For 6 crystals of space group P-43m that contain tungsten, the density and lattice parameter a were calculated with PBE. The calculations were run in VASP, and the results are collected in the table below. The mean atomic mass is not a calculated result. It follows directly from the chemical formula.

| crystal | mean atomic mass (u) | density (g/cm³) | a (Å) |
|---|---|---|---|
| WC4 | 46.4 | 8.62 | 3.547 |
| Cu4W | 87.6 | 8.55 | 4.400 |
| W3N4 | 86.8 | 10.71 | 4.551 |
| NbWS4 | 67.5 | 4.69 | 5.234 |
| HfWS4 | 81.8 | 5.36 | 5.338 |
| WSe4 | 99.9 | 5.12 | 5.452 |

In general, the lattice parameter a falls as the density rises, though not in every case. W3N4 and WC4 run against this tendency. W3N4 has the higher density (10.71 g/cm³ against 8.62 g/cm³), yet its lattice parameter a is larger (4.551 Å against 3.547 Å). WC4 and Cu4W have nearly the same density, at 8.62 g/cm³ and 8.55 g/cm³. Their lattice parameters a, however, differ clearly: 3.547 Å and 4.400 Å.